The table below lists the static permittivity and effective hole mass of 8 crystals of space group P31m, calculated with r2SCAN in the unnamed plane-wave code. The column for mean atomic mass needs no calculation, since it follows from the chemical formula.

```
crystal,static relative permittivity,hole mass (mₑ),mean atomic mass (u)
ScAl2In3N6,10.89,0.62,43.95
Al5InAs6,10.84,0.29,58.27
ZrTi2Zn3N6,126.29,0.47,38.93
Na6S5O,7.95,2.90,26.19
Zr2TiZn3N6,55.89,0.50,42.54
Zn5CdTe6,10.29,0.27,100.41
Be5CdTe6,8.73,0.35,76.92
Al3GaIn2N6,9.69,0.54,38.70
```

Taken as a whole, the table shows a tendency for the effective hole mass to be smaller in crystals whose mean atomic mass is higher. Not every pair follows the pattern. For ScAl2In3N6 and ZrTi2Zn3N6, the mean atomic masses are 43.95 u and 38.93 u, so ScAl2In3N6 has the higher mean atomic mass, yet the effective hole masses are 0.62 mₑ and 0.47 mₑ, and the effective hole mass of ScAl2In3N6 is the larger one. Of all entries, Zn5CdTe6 has the smallest effective hole mass at 0.27 mₑ, and Na6S5O the largest at 2.90 mₑ.